**Calculated values of distance to the site's neighbours and density of states near the Fermi level across point defects in crystals that contain gallium**

The table that follows reports the distance to the site's neighbours and density of states near the Fermi level of 9 point defects in crystals that contain gallium, each calculated with PBEsol in VASP.

| crystal | crystal structure | defect | mean distance to neighbours (Å) | DOS within 0.4 eV of the Fermi level (states/eV per atom) |
|---|---|---|---|---|
| GaMo2C | P6_3/mmc | 12.5% Sn, +1.2% biaxial strain in the (0001) plane | 2.9427 | 0.59 |
| GaAl3As4 | P-3m1 | Cd-doped, cell of 32 atoms | 2.7450 | 0.34 |
| GaInSbP | P3m1 | Hg-doped, cell of 36 atoms | 2.6647 | 0.19 |
| TaGaP | P-62m | 11.1% As | 2.6576 | 0.48 |
| AlGa2Sb2P | P3m1 | Se-doped, cell of 24 atoms | 2.5819 | 0.18 |
| Ga3Sb2P | P3m1 | 8.33% Ge | 2.5755 | 0.18 |
| Al3Ga4BAs4N4 | P3m1 | Sb-doped, cell of 32 atoms | 2.5215 | 0.17 |
| GaW3N | Pm-3m | 25% S | 2.2190 | 0.43 |
| Al2Ga2AsN3 | Pm | 16.7% C | 1.9892 | 0.04 |

Of all the entries, GaMo2C with 12.5% Sn reaches the highest density of states near the Fermi level, 0.59 states/eV per atom, whereas Al2Ga2AsN3 with 16.7% C shows the lowest, 0.04 states/eV per atom. As a rule, though not without exceptions, a higher density of states near the Fermi level goes along with a larger distance to the site's neighbours in this set. An exception is GaW3N with 25% S: its density of states near the Fermi level is higher than that of Se-doped AlGa2Sb2P (0.43 states/eV per atom against 0.18 states/eV per atom), yet its distance to the site's neighbours is smaller (2.2190 Å against 2.5819 Å). The 4 crystals that contain aluminium have a mean density of states near the Fermi level of 0.18 states/eV per atom, while the others average 0.37 states/eV per atom.